Table of band gap, volume per atom and density for crystals that contain sulfur

Below are band gap, volume per atom and density for 7 crystals that contain sulfur. Every value comes from PBE calculations done in the unnamed plane-wave code.

```
crystal,structure,band gap (eV),volume per atom (Å³),density (g/cm³)
BeS,P4_2/mbc,3.63,26.24,1.299
Na3SF,P4/mbm,2.31,17.93,2.223
Mg3CdS4,I4/mmm,0.95,18.71,3.479
PbS,P3_212,0.24,30.35,6.544
SnPb3S4,Pm-3m,0.00,26.64,6.767
InS3,P6_3/m,0.00,21.14,4.144
WS,I4/mmm,0.00,20.27,8.845
```

Set side by side, density and band gap mostly run against each other, a higher density going with a smaller band gap. An exception is PbS against InS3. Its density is higher (6.544 g/cm³ against 4.144 g/cm³), yet its band gap is larger (0.24 eV against 0.00 eV).